The Young's modulus, elastic constant C13, elastic constant C33 and lattice parameter a of crystals of space group R3m, calculated

This table holds Young's modulus, elastic constant C13, elastic constant C33 and lattice parameter a of 9 crystals of space group R3m, all worked out by calculation in SIESTA 5.4.2 with PW91.

```
crystal  Young's modulus (GPa)  C13 (GPa)  C33 (GPa)  a (Å)
Hg2SeS                    35.9         39      81.47  4.335
Cd2SeS                    42.7         36      83.83  4.286
Mg2SeS                    46.9         32      83.77  4.159
In2SbP                    58.2         26      88.19  4.470
MgGeN2                   164.6         49     276.89  3.263
ZnGeN2                   173.4         72     288.84  3.240
GaBP2                    176.9         43     256.24  3.570
AlInO3                   221.8        117     303.54  3.294
TiWCN                    421.8        192     506.63  3.061
```

As a rule, though with exceptions, a crystal with a higher Young's modulus here also has a higher elastic constant C33. One exception: Mg2SeS has a higher Young's modulus than Cd2SeS, 46.9 GPa against 42.7 GPa, but a lower elastic constant C33, 83.77 GPa against 83.83 GPa. The elastic constant C33 ranges from 81.47 GPa for Hg2SeS to 506.63 GPa for TiWCN.